Below we give the density and lattice parameter a for 8 crystals of space group Pm-3m that contain carbon, as calculated with PBEsol in VASP.

```
crystal  density (g/cm³)   a (Å)
Ta4C3               14.8  4.4065
Mg3SiC               2.3  4.3293
Pd3PbC              11.9  4.2217
LaRh3C              10.3  4.1951
CdPt3C              16.2  4.1759
Ti3AlC               4.3  4.1414
NbRu3C              10.5  4.0083
Rh3GaC              10.2  3.9963
```

We find no clear trend linking the lattice parameter a to the density across these crystals.